**Electron affinity, band gap and ionisation energy of films that contain chlorine**

Here we list 11 films that contain chlorine together with their electron affinity, band gap and ionisation energy. The values are results of PBEsol calculations that we run in Quantum ESPRESSO.

| crystal | crystal structure | film | electron affinity (eV) | band gap (eV) | ionisation energy (eV) |
|---|---|---|---|---|---|
| CuAgCl2(001) | – | 11 Å, Cu at the surface | 4.82 | 0.41 | 5.223 |
| InAuCl2(001) | – | 9 Å, Au at the surface | 3.81 | 2.62 | 6.425 |
| Rb2ICl(110) | P4/mmm | 14.6 Å | 1.61 | 3.50 | 5.113 |
| Na2HCl(11-20) | – | 7 Å, Cl at the surface | 1.46 | 3.33 | 4.786 |
| Cs5Br2Cl3(110) | – | 14 Å, Br at the surface | 1.17 | 4.12 | 5.283 |
| CsCl(001) | rock salt | 3.5 Å | 1.16 | 4.54 | 5.700 |
| Na5BrCl4(11-20) | R-3m | 6.0 Å | 2.05 | 3.81 | 5.867 |
| Li4NCl(11-20) | R-3m | 3.6 Å | 1.90 | 0.89 | 2.788 |
| Sr2Cl3F(010) | – | 13 Å, F at the surface | 1.46 | 5.01 | 6.464 |
| Cu2Ag3Cl5(110) | – | 10 Å, Cu at the surface | 5.33 | 0.57 | 5.897 |
| Mg3H2Cl4(100) | – | 7 Å, Cl at the surface | 2.97 | 4.40 | 7.362 |

The table shows a tendency for band gap to fall where electron affinity rises. One departure is seen for Mg3H2Cl4(100), whose electron affinity of 2.97 eV is larger than the 1.46 eV of Na2HCl(11-20), while its band gap of 4.40 eV is larger than the 3.33 eV of Na2HCl(11-20). The band gap ranges from 0.41 eV for CuAgCl2(001) to 5.01 eV for Sr2Cl3F(010).